We calculated the mean nearest-neighbour distances for 16 crystals of space group Pmmm and collected the results in the table below. The method was LDA, and the program was VASP. Unlike the other columns, the mean atomic mass needed no calculation. We worked it out from the formula.

| crystal | mean atomic mass (u) | mean nearest-neighbour distance (Å) |
|---|---|---|
| AlAuPbAs2 | 116 | 2.67 |
| Ta3MoC4 | 86 | 2.19 |
| CoNiO2 | 37 | 2.04 |
| BaSrZrTiO6 | 46 | 2.14 |
| CoNiCuPt | 94 | 2.53 |
| BaSrZrHfO6 | 59 | 2.22 |
| Ta3Nb4W | 137 | 2.78 |
| CoNiW2 | 121 | 2.60 |
| Mn2CoNi | 57 | 2.33 |
| TaMoB4 | 53 | 1.96 |
| LiAlPbAs2 | 78 | 2.61 |
| HfTi3Si4 | 54 | 2.60 |
| NbMoB4 | 39 | 1.96 |
| CuPt3 | 162 | 2.66 |
| Mn2FeAuO4 | 53 | 1.98 |
| IrRuWMo | 143 | 2.72 |

When we sorted the crystals by mean nearest-neighbour distance, the mean atomic mass mostly rose along with it: where the mean nearest-neighbour distance was larger, the mean atomic mass was usually higher too. The trend breaks for HfTi3Si4 and Ta3MoC4. Although the mean nearest-neighbour distance of HfTi3Si4 is larger (2.60 Å, compared with 2.19 Å for Ta3MoC4), the mean atomic mass of HfTi3Si4 is lower (54 u, compared with 86 u).